Using r2SCAN+rVV10 as implemented in the unnamed plane-wave code, the minimum direct gap and mean nearest-neighbour distance of 13 single layers were calculated. The results are shown below.

<table>
<tr><th>crystal</th><th>minimum direct gap (eV)</th><th>mean nearest-neighbour distance (Å)</th></tr>
<tr><td>PbBi2Te4</td><td>1.53</td><td>3.12</td></tr>
<tr><td>ZnCl2</td><td>5.41</td><td>2.45</td></tr>
<tr><td>GeBiSbTe4</td><td>0.69</td><td>2.98</td></tr>
<tr><td>GeSb2Te2Se2</td><td>0.69</td><td>2.85</td></tr>
<tr><td>GeSnO2</td><td>2.95</td><td>2.03</td></tr>
<tr><td>InSe</td><td>2.13</td><td>2.64</td></tr>
<tr><td>AlGa2N3</td><td>3.07</td><td>1.80</td></tr>
<tr><td>Bi3SbTe6</td><td>1.33</td><td>3.05</td></tr>
<tr><td>GaIn5Se6</td><td>2.11</td><td>2.59</td></tr>
<tr><td>Sb4Te4SeS</td><td>1.10</td><td>2.79</td></tr>
<tr><td>SnPbO2</td><td>2.90</td><td>2.20</td></tr>
<tr><td>Sc2CCl2</td><td>1.46</td><td>2.43</td></tr>
<tr><td>SiSbTe3</td><td>1.58</td><td>2.59</td></tr>
</table>

In general, the mean nearest-neighbour distance tends to be smaller where the minimum direct gap is larger, though not in every case. InSe goes against this trend. Its minimum direct gap is larger than that of Sc2CCl2, 2.13 eV against 1.46 eV. Yet its mean nearest-neighbour distance is larger, 2.64 Å against 2.43 Å. Among the 6 crystals that contain tellurium, the minimum direct gap averages 1.15 eV, while the others average 2.86 eV.